### Films that contain caesium: mean nearest-neighbour distance and surface energy

Below are the calculated mean nearest-neighbour distance and surface energy of 7 films that contain caesium. The calculations used SevenNet-0+D3(BJ) as implemented in SevenNet 0.13.0.

| crystal | crystal structure | film | mean nearest-neighbour distance (Å) | surface energy (J/m²) |
|---|---|---|---|---|
| CsI(001) | rock salt | 11.4 Å | 3.84 | 0.12 |
| Cs2TiBr2Cl4(110) | Imm2 | 18.0 Å | 2.68 | 0.14 |
| Cs3I2Br(110) | P4/mmm | 12.5 Å | 3.81 | 0.16 |
| CsPbBr3(010) | Pnma | 6.8 Å | 3.02 | 0.26 |
| Cs2O(11-20) | R-3m | 10.3 Å | 2.67 | 0.32 |
| CsF(110) | rock salt | 8.4 Å | 2.85 | 0.37 |
| CsLiTeO4(100) | I-4 | 12.1 Å | 2.01 | 0.37 |

The mean nearest-neighbour distance ranges from 2.01 Å for CsLiTeO4(100) to 3.84 Å for CsI(001). In most pairs of crystals, the one with the higher surface energy has the smaller mean nearest-neighbour distance. The comparison of CsPbBr3(010) with Cs2TiBr2Cl4(110) runs against the tendency: the surface energy of CsPbBr3(010) is higher (0.26 J/m² against 0.14 J/m²), whereas its mean nearest-neighbour distance is larger (3.02 Å against 2.68 Å).